Calculated effective hole mass and band gap for sheets that contain tin

The table lists 6 sheets that contain tin together with their effective hole mass and band gap, as calculated with PBE in GPAW 26.7.0. For the geometry, we relied on structures relaxed earlier with LDA.

```
crystal      hole mass (mₑ)  band gap (eV)
PtSnSe4                0.40           0.83
Pt2Sn2Se5S3            0.38           0.76
SnS2                   0.46           0.84
PtSnS4                 0.46           1.25
Ba2GeSnS4              0.30           0.56
SnSeS                  0.47           0.99
```

As a rough rule here, the larger the band gap, the larger the effective hole mass. The trend does not hold for PtSnS4 compared with SnSeS. With 1.25 eV against 0.99 eV, PtSnS4 has the larger band gap, but its effective hole mass of 0.46 mₑ is smaller than that of SnSeS, which is 0.47 mₑ. At the top end of the effective hole mass column is SnSeS (0.47 mₑ), and at the bottom end is Ba2GeSnS4 (0.30 mₑ).